**Calculated values of maximum zone-centre phonon frequency without LO shift, density, Debye temperature and elastic constant C44 for crystals of two elements**

Using SevenNet with SevenNet-l3i5, the maximum zone-centre phonon frequency without LO shift, density, Debye temperature and elastic constant C44 were calculated for 19 crystals of two elements, and the table below presents them side by side.

```
crystal             max. phonon at Γ, no LO shift (cm⁻¹)  density (g/cm³)  elastic Debye temperature (K)  C44 (GPa)
CdSe (zinc blende)                                 161.5             5.31                         173.71       19.6
Mn3Ga (Pm-3n)                                      326.6             8.30                         432.67       67.3
MgAu (CsCl type)                                   190.3            10.15                         121.90       22.0
Nb2W3 (R-3m)                                       205.3            14.56                         259.36       59.8
NiRu5 (P-3m1)                                      251.2            11.36                         368.29       66.5
GaRu3 (P6_3/mmc)                                   223.1            10.98                         139.70        6.9
Sc6O (P-31m)                                       443.0             3.34                         433.20       40.3
V2C (CdI2 type)                                    613.5             5.75                         544.73       66.5
Si7Sn9 (P3m1)                                      395.3             4.57                         217.69       15.1
Co12W (Im-3)                                       311.8             9.90                         264.06       16.5
MgAg (CsCl type)                                   181.0             5.91                         190.43       23.9
ZrN (rock salt)                                    452.3             7.11                         593.12       96.0
Sn3N4 (P6_3/m)                                     708.9             5.63                         326.86       31.5
NbN (rock salt)                                    372.0             8.04                         377.64       15.2
Ni3Pd (Cu3Au type)                                 235.6             9.66                         370.33       85.0
Ca3Ga (Fm-3m)                                      175.5             2.63                         123.13        7.0
GaN (rock salt)                                    113.9             7.12                         584.53      166.1
AgMo (WC type)                                     192.5            10.18                         245.92       33.0
Al5Ni2 (P6_3/mmc)                                  430.6             4.21                         410.64       41.6
```

Of all the crystals in the table, ZrN has the highest Debye temperature, at 593.12 K, whereas MgAu has the lowest Debye temperature, at 121.90 K. Crystals with a higher elastic constant C44 tend to have a higher Debye temperature as well, although this is a tendency rather than a strict rule. A counterexample is provided by AgMo, whose elastic constant C44 of 33.0 GPa is higher than the 15.2 GPa of NbN, while its Debye temperature (245.92 K) is nevertheless lower than the 377.64 K of NbN. If we separate out the 4 crystals that contain nitrogen, their mean Debye temperature is 470.54 K, while the others average 286.38 K.